### Table of layer spacing, mean nearest-neighbour distance and interlayer binding energy for sheets that contain gallium

The table lists the layer spacing, mean nearest-neighbour distance and interlayer binding energy of 8 sheets that contain gallium, all calculated with PBE+D3(BJ) in VASP 6.6.1.

\begin{tabular}{lrrrr}
\hline
crystal & form & layer spacing (Å) & mean nearest-neighbour distance (Å) & binding energy of the two layers (J/m²) \\
\hline
GaInTe2 & turned 180°, Te over a hollow & 8.4418 & 2.70 & 0.3121 \\
GaInTeSe & parallel, Se over Te & 9.1094 & 2.64 & 0.1916 \\
GaIn2Se4 & parallel, Se over Se & 14.0905 & 2.58 & 0.1833 \\
GaInSe2 & parallel, Se over Ga & 8.1730 & 2.57 & 0.2927 \\
GaInSeS & turned 180°, S over Ga & 8.0672 & 2.51 & 0.2865 \\
GaSe & parallel, Se over Ga & 7.9535 & 2.46 & 0.2944 \\
ScGaS3 & parallel, S over S & 9.5747 & 2.34 & 0.2334 \\
GaInO2 & turned 180°, O over a hollow & 6.8277 & 2.04 & 0.3110 \\
\hline
\end{tabular}

No crystal in the table exceeds GaIn2Se4 in layer spacing (14.0905 Å), and none falls below GaInO2 (6.8277 Å). Sorting the table by interlayer binding energy shows the layer spacing decreasing for the most part. GaInTe2 and GaInSeS do not fit the pattern. With 0.3121 J/m², GaInTe2 has a higher interlayer binding energy than GaInSeS with 0.2865 J/m², yet the layer spacing of GaInTe2 (8.4418 Å) is larger than that of GaInSeS (8.0672 Å).